Table of minimum direct gap and electron affinity for films with (11-20) faces that contain phosphorus

The following table holds calculated minimum direct gap and electron affinity for 7 films with (11-20) faces that contain phosphorus. We run all calculations with HSE06 in VASP. A relaxation with PBE provides the crystal structures for these calculations.

| crystal | crystal structure | film | minimum direct gap (eV) | electron affinity (eV) |
|---|---|---|---|---|
| Al4AsP3(11-20) | R3m | 7.9 Å | 2.280 | 4.1 |
| AlIn4As2P3(11-20) | R3m | 6.3 Å | 1.422 | 4.4 |
| AlP(11-20) | wurtzite | 7.8 Å | 2.670 | 3.7 |
| Al3As2P(11-20) | P3m1 | 6.0 Å | 1.090 | 4.9 |
| Li2Zn2AsP(11-20) | R3m | 4.1 Å | 2.268 | 2.3 |
| Al5B5As8P2(11-20) | – | 9 Å, P at the surface | 1.526 | 4.4 |
| GaIn2As2P(11-20) | P3m1 | 4.2 Å | 2.462 | 3.4 |

As a rule, where the minimum direct gap is larger, the electron affinity is smaller. Compare AlP(11-20) with Li2Zn2AsP(11-20): AlP(11-20) has the larger minimum direct gap, 2.670 eV against 2.268 eV, while its electron affinity of 3.7 eV is larger than the 2.3 eV of Li2Zn2AsP(11-20). For electron affinity, the values run between 2.3 eV for Li2Zn2AsP(11-20) and 4.9 eV for Al3As2P(11-20).